The following table contains calculated values of distance to the site's neighbours and change in volume per atom for 11 point defects in crystals that contain oxygen. The calculations were carried out in VASP with PBEsol.

```
crystal    crystal structure                      defect  mean distance to neighbours (Å)  change in volume (%)
Ba2TiSnO6              Fm-3m                     16.7% P                             2.42                13.196
In2O3                   R-3c                     16.7% N                             2.23                 1.645
ZnHgSeSO8                 Pm   F-doped, cell of 24 atoms                             2.21                 4.134
BaBiO3                  C2/m                     16.7% C                             2.21                 0.523
CuRhO2                  R-3m                      25% Pd                             2.09                 1.300
CdO                rock salt                    6.25% Cr                             2.05                -1.183
LaTaO4                Cmc2_1   N-doped, cell of 24 atoms                             2.05                -0.440
Ga2InCuO4              P-6m2  Al-doped, cell of 32 atoms                             1.94                -1.014
Cu3Sn4O12               Im-3                      25% Ge                             1.93                -4.304
CoAgO2              P6_3/mmc  Ge-doped, cell of 32 atoms                             1.92                 1.721
SrTiO3                  P4mm  Ni-doped, cell of 30 atoms                             1.89                -2.280
```

It can be seen that change in volume per atom and distance to the site's neighbours mostly rise together: the crystals with a larger change in volume per atom usually have a larger distance to the site's neighbours. An exception to this tendency is formed by Ge-doped CoAgO2 and CdO with 6.25% Cr. The change in volume per atom of Ge-doped CoAgO2 is larger (1.721 % against -1.183 %), yet its distance to the site's neighbours (1.92 Å) is smaller than that of CdO with 6.25% Cr (2.05 Å).